Crystals of space group Cmmm that contain chlorine: volume per atom and maximum zone-centre phonon frequency without LO shift from calculation

The volume per atom and maximum zone-centre phonon frequency without LO shift shown for these 6 crystals of space group Cmmm that contain chlorine are calculated values, obtained with SevenNet-l3i5 in SevenNet 0.13.0.

\begin{tabular}{lrr}
\hline
crystal & volume per atom (Å³) & max. phonon at Γ, no LO shift (cm⁻¹) \\
\hline
TaBiN2Cl2 & 18.8 & 789.25 \\
NbBiN2Cl2 & 19.2 & 741.25 \\
BiSbN2Cl2 & 19.5 & 731.00 \\
MgZnCl4 & 22.3 & 314.56 \\
CuBiCl4 & 27.6 & 256.37 \\
Na6BrCl5 & 23.8 & 177.12 \\
\hline
\end{tabular}

Of all the crystals listed, CuBiCl4 has the largest volume per atom (27.6 Å³) and TaBiN2Cl2 the smallest volume per atom (18.8 Å³). In most rows, maximum zone-centre phonon frequency without LO shift and volume per atom pull in opposite directions: a higher maximum zone-centre phonon frequency without LO shift usually comes with a smaller volume per atom.

The rule does not hold for every pair. CuBiCl4 has a higher maximum zone-centre phonon frequency without LO shift than Na6BrCl5 (256.37 cm⁻¹ against 177.12 cm⁻¹), yet a larger volume per atom (27.6 Å³ against 23.8 Å³). Splitting the table helps: the 3 entries that contain nitrogen average 19.2 Å³ in volume per atom, the remaining ones 24.6 Å³.